### Table of Young's modulus and density for crystals that contain vanadium

Using UPET with PET-OMAD-S, we calculated the Young's modulus and density for 7 crystals that contain vanadium. The table shows what came out. The mean atomic mass in the table is not a result of the calculations. It follows directly from the formula.

```
crystal     structure  mean atomic mass (u)  Young's modulus (GPa)  density (g/cm³)
VAlRe2          F-43m                112.59                  188.7            13.39
VW2Si3             Cm                 83.81                  288.3            10.06
VMo4             Fmmm                 86.95                  229.5             9.72
VW3Si6Ge2        C2/m                 76.35                  369.1             9.34
VRuN           P4/nmm                 55.34                  390.5             9.00
ZrTaV4     I2_12_12_1                 79.32                   65.5             8.64
NbVC2           Fd-3m                 41.97                  395.5             7.04
```

The Young's modulus spans from 65.5 GPa for ZrTaV4 to 395.5 GPa for NbVC2. Crystals with a higher Young's modulus mostly have a lower mean atomic mass. The tendency does not hold everywhere. Compare VMo4 and ZrTaV4: the Young's modulus is 229.5 GPa for VMo4 and 65.5 GPa for ZrTaV4, while the mean atomic mass is 86.95 u for VMo4 and 79.32 u for ZrTaV4, so the mean atomic mass of VMo4 is higher.